**Computed Young's modulus and Debye temperature for crystals of four elements**

The table that follows gathers 14 crystals of four elements together with their Young's modulus and Debye temperature. The values are not measured but calculated, with PET-MAD-S 1.6 as implemented in UPET 0.3.1.

\begin{tabular}{lrrr}
\hline
crystal & structure & Young's modulus (GPa) & elastic Debye temperature (K) \\
\hline
CdHgSeS & P222 & 38.23 & 163.92 \\
Zn3HgTe2Se2 & Cm & 55.06 & 204.01 \\
MgGeSbAs & P-4 & 56.46 & 244.19 \\
LiAl2AgS4 & I-4 & 58.07 & 329.57 \\
CaGa2GeTe & P6\_3mc & 71.32 & 271.45 \\
Al2GaBSb4 & Cm & 91.50 & 303.65 \\
Ca2Au3PdSi4 & C222 & 102.49 & 277.80 \\
AlGa2As2P & P1 & 106.05 & 367.82 \\
ScZr5VTe2 & Amm2 & 119.30 & 308.51 \\
Si4Ge4PbC & Cm & 120.43 & 371.57 \\
Si5Ge2SnC4 & Pm & 171.09 & 543.72 \\
TaNb3Bi2As2 & Cm & 196.51 & 330.41 \\
Hf3Rh3SiGe2 & P-6 & 211.26 & 349.36 \\
Hf3Nb5C7N & Amm2 & 426.08 & 611.81 \\
\hline
\end{tabular}

- The highest Young's modulus in the table belongs to Hf3Nb5C7N and the lowest to CdHgSeS.
- By and large, Debye temperature and Young's modulus move in the same direction in this table.
- I note an exception in LiAl2AgS4 and Ca2Au3PdSi4. Although LiAl2AgS4 has a higher Debye temperature (329.57 K) than Ca2Au3PdSi4 (277.80 K), its Young's modulus of 58.07 GPa is lower than the 102.49 GPa found for Ca2Au3PdSi4.
- The 3 crystals that contain carbon have a mean Young's modulus of 239.20 GPa, the others one of 100.57 GPa.